Density and volume per atom of selected crystals of space group P6/mmm

All values below are calculated results, not measurements: density and volume per atom of 10 crystals of space group P6/mmm, obtained with PBE using the unnamed plane-wave code.

| crystal | density (g/cm³) | volume per atom (Å³) |
|---|---|---|
| K2Sc4Si | 2.40 | 28.3 |
| Mg2ZnSe2S | 2.53 | 33.2 |
| SnP5 | 2.80 | 27.1 |
| Si2Sn3 | 5.76 | 23.8 |
| Co4Ge | 5.97 | 17.2 |
| In3B2As | 6.31 | 19.4 |
| ZrC2 | 6.51 | 9.8 |
| PbB2 | 9.00 | 14.1 |
| Ir3C2 | 13.48 | 14.8 |
| Hf2W | 15.39 | 19.4 |

There is an inverse tendency between density and volume per atom. Where the density is higher, the volume per atom is mostly smaller. Compare Hf2W with ZrC2: density 15.39 g/cm³ against 6.51 g/cm³, so Hf2W has the higher density. Its volume per atom, 19.4 Å³, is still larger than the 9.8 Å³ of ZrC2. Hf2W has the larger volume per atom but is still denser than ZrC2, because its atoms are heavier on average: 180.3 u against 38.4 u. Density is mean atomic mass over volume per atom, and the mass difference outweighs the volume difference.

PBE usually gives volumes slightly larger than measured, and so densities slightly too low.